Overview of formation energy and band gap in crystals that contain oxygen

This table collects 13 crystals that contain oxygen. Their formation energy and band gap were calculated with the unnamed plane-wave code at the r2SCAN+D3(BJ) level.

| crystal | structure | formation energy (eV/atom) | band gap (eV) |
|---|---|---|---|
| HfTi3O8 | Immm | -3.44 | 2.39 |
| Ti6NO2 | P-31m | -1.84 | 0.00 |
| TiZn2SnO6 | R3 | -2.19 | 3.22 |
| LaSbO4 | Pbcn | -2.61 | 3.89 |
| ZnHgSn2O4 | P4/nmm | -1.02 | 0.00 |
| Ca2AlRuO6 | Fm-3m | -2.61 | 0.48 |
| BaBiIO2 | Cmcm | -2.13 | 3.40 |
| LuBiO4 | I4_1/a | -2.23 | 1.16 |
| IrO2 | I4_1/amd | -0.62 | 0.00 |
| ScTaO4 | C2/c | -3.47 | 4.27 |
| InAuO2 | P4/mmm | -0.35 | 0.00 |
| HfO2 | P4_2/nmc | -3.79 | 5.26 |
| CaGaO | P4/nmm | -1.93 | 0.00 |

There is a general trend in the table for the band gap to be smaller where the formation energy is higher. An example that goes the other way: the formation energy of BaBiIO2 (-2.13 eV/atom) is higher than that of Ca2AlRuO6 (-2.61 eV/atom), and still BaBiIO2 has a larger band gap, 3.40 eV compared with 0.48 eV.